**Calculated electron affinity and mean nearest-neighbour distance of films that contain phosphorus**

For 8 films that contain phosphorus I computed the electron affinity and mean nearest-neighbour distance with PBE. The calculations were carried out in VASP, and the table summarizes the results.

\begin{tabular}{lrrrr}
\hline
crystal & crystal structure & film & electron affinity (eV) & mean nearest-neighbour distance (Å) \\
\hline
AlGa2P2N(010) & Cm & 5.5 Å & 4.60 & 2.0562 \\
Al5As4P(11-20) & R3m & 8.0 Å & 4.23 & 2.4249 \\
Hg2PBr(11-20) & R3m & 6.5 Å & 3.93 & 2.4764 \\
AlInAsP(11-20) & P3m1 & 8.2 Å & 3.79 & 2.4310 \\
P2Te3(010) & Pnma & 3.8 Å & 3.77 & 2.5265 \\
Ga4SbAsP2(100) & – & 8 Å, Sb at the surface & 3.76 & 2.3976 \\
GaInSbP(11-20) & R3m & 4.3 Å & 3.67 & 2.4770 \\
BaCd2P2(10-11) & P-3m1 & 3.4 Å & 2.71 & 2.7205 \\
\hline
\end{tabular}

Of the crystals in the table, BaCd2P2(10-11) has the largest mean nearest-neighbour distance, 2.7205 Å, and AlGa2P2N(010) has the smallest, 2.0562 Å. Crystals with a larger electron affinity tend to have a smaller mean nearest-neighbour distance, although the trend is not strict. I find a departure from this tendency in Hg2PBr(11-20) and Ga4SbAsP2(100). The electron affinity is 3.93 eV for Hg2PBr(11-20) and 3.76 eV for Ga4SbAsP2(100), so it is larger for Hg2PBr(11-20), yet the mean nearest-neighbour distance of Hg2PBr(11-20), 2.4764 Å, is larger than the 2.3976 Å of Ga4SbAsP2(100).